The table lists maximum shift of a host atom and defect formation energy for 20 point defects in crystals that contain tin, calculated with PET-MAD-S 1.6 in UPET.

| crystal | crystal structure | defect | max. shift of a host atom (Å) | defect formation energy (eV) |
|---|---|---|---|---|
| MgAuSn | half-Heusler | Mg vacancy, cell of 23 atoms | 0.066 | 1.918 |
| Cu2ZnSnS4 | I-4 | Cu vacancy (site 1 of 2), cell of 31 atoms | 0.073 | 0.682 |
| GeSn2C | P-4m2 | Sn-on-Ge antisite, cell of 32 atoms | 0.145 | 0.695 |
| Si2GeSnC2 | Cm | Sn-on-Ge antisite, cell of 36 atoms | 0.145 | 1.347 |
| AuSnAs | C2 | Sn-on-As antisite, cell of 36 atoms | 0.151 | 0.303 |
| Si5GeSnPb | Cm | Sn-on-Si antisite (site 3 of 3), cell of 32 atoms | 0.186 | 0.069 |
| ZrSnTe | P4/nmm | Sn vacancy, cell of 23 atoms | 0.205 | 0.968 |
| InAu2Sn2Sb | P-4m2 | Sb vacancy, cell of 23 atoms | 0.221 | 0.185 |
| Ge2SnTe3 | Cm | Ge vacancy (site 2 of 2), cell of 23 atoms | 0.273 | -0.066 |
| NbSnS2 | P6_3/mmc | Sn vacancy, cell of 31 atoms | 0.278 | 0.765 |
| Si4Ge3Sn | Pmm2 | Si vacancy (site 3 of 4), cell of 31 atoms | 0.346 | 3.200 |
| Si6GeSnC6 | R3m | C vacancy (site 5 of 6), cell of 41 atoms | 0.361 | 3.430 |
| Si4Sn3C3 | R3m | C-on-Si antisite (next to 4 Si), cell of 30 atoms | 0.382 | -0.178 |
| Si4GeSn2C5 | P3m1 | Si vacancy (site 1 of 4), cell of 35 atoms | 0.389 | -0.191 |
| SiSn | Imm2 | Si vacancy (site 1 of 3), cell of 29 atoms | 0.467 | 2.112 |
| Si4SnC | Imm2 | Si vacancy (site 2 of 4), cell of 29 atoms | 0.503 | 0.248 |
| KAu4Sn2 | I4/mcm | K interstitial, cell of 29 atoms | 0.692 | 0.217 |
| Sn3Te2Se | P-3m1 | Te interstitial, cell of 25 atoms | 0.726 | 2.249 |
| Si5GeSnC5 | Cm | Si vacancy (site 4 of 5), cell of 35 atoms | 1.852 | 0.597 |
| Al4Cu4PdSn | Cm | Sn interstitial, cell of 31 atoms | 2.309 | 2.662 |

Sorting the entries by defect formation energy does not produce any clear trend in maximum shift of a host atom. The defect formation energy ranges from -0.191 eV for the Si vacancy in Si4GeSn2C5 to 3.430 eV for the C vacancy in Si6GeSnC6.

Conditions: neutral defects, energies relative to the pure elements as the source and sink of atoms.